# Data on volume per atom, transverse speed of sound and Poisson's ratio for crystals of space group Pm-3m

For 6 crystals of space group Pm-3m, the volume per atom, transverse speed of sound and Poisson's ratio were calculated with LAK using VASP 6.6.1 and are given below.

| crystal | volume per atom (Å³) | transverse speed of sound (km/s) | Poisson's ratio |
|---|---|---|---|
| Li4I3Br | 26.8 | 1.85 | 0.25 |
| Li4IBr3 | 23.1 | 2.09 | 0.25 |
| Ba4TeSe3 | 39.9 | 2.13 | 0.25 |
| Ba4Se3S | 36.9 | 2.28 | 0.25 |
| ScIn3N4 | 12.7 | 3.76 | 0.25 |
| Sc3InN4 | 12.0 | 5.16 | 0.22 |

The largest volume per atom belongs to Ba4TeSe3 (39.9 Å³), the smallest to Sc3InN4 (12.0 Å³). Crystals with a larger volume per atom tend to have a higher Poisson's ratio as well.